Calculated values of mean nearest-neighbour distance, minimum direct gap and electron affinity are given below for 9 films that contain selenium. All were obtained with PBE in VASP.

| crystal | crystal structure | film | mean nearest-neighbour distance (Å) | minimum direct gap (eV) | electron affinity (eV) |
|---|---|---|---|---|---|
| Zn2Cd3TeSe4(010) | Cm | 4.3 Å | 2.5122 | 2.0 | 3.7 |
| GeSn2Te2Se(010) | P2_1/m | 8.7 Å | 2.8079 | 0.7 | 4.0 |
| Cd3HgSe2S2(010) | Cm | 10.8 Å | 2.5658 | 1.2 | 4.5 |
| NaBiSe2(001) | Fd-3m | 12.1 Å | 2.8669 | 1.7 | 3.4 |
| Mg4Te3Se(010) | Cm | 6.8 Å | 2.6641 | 2.6 | 3.2 |
| HgCdSe2(11-20) | – | 9 Å, Se at the surface | 2.6369 | 1.1 | 4.6 |
| MgZn2SeS2(11-20) | P3m1 | 5.9 Å | 2.3490 | 2.5 | 3.5 |
| Ca3Se2S(11-20) | P-6m2 | 4.1 Å | 2.7456 | 2.6 | 2.8 |
| Mg5Se2S3(11-20) | R3m | 6.2 Å | 2.4325 | 2.9 | 3.2 |

A larger minimum direct gap mostly goes with a smaller electron affinity. The tendency does not hold for Mg5Se2S3(11-20) compared with Ca3Se2S(11-20). With minimum direct gap values of 2.9 eV and 2.6 eV, their electron affinities are 3.2 eV and 2.8 eV, so the electron affinity of Mg5Se2S3(11-20) is larger. If the table is divided, the 3 crystals that contain magnesium give a mean minimum direct gap of 2.7 eV, and the others give 1.6 eV.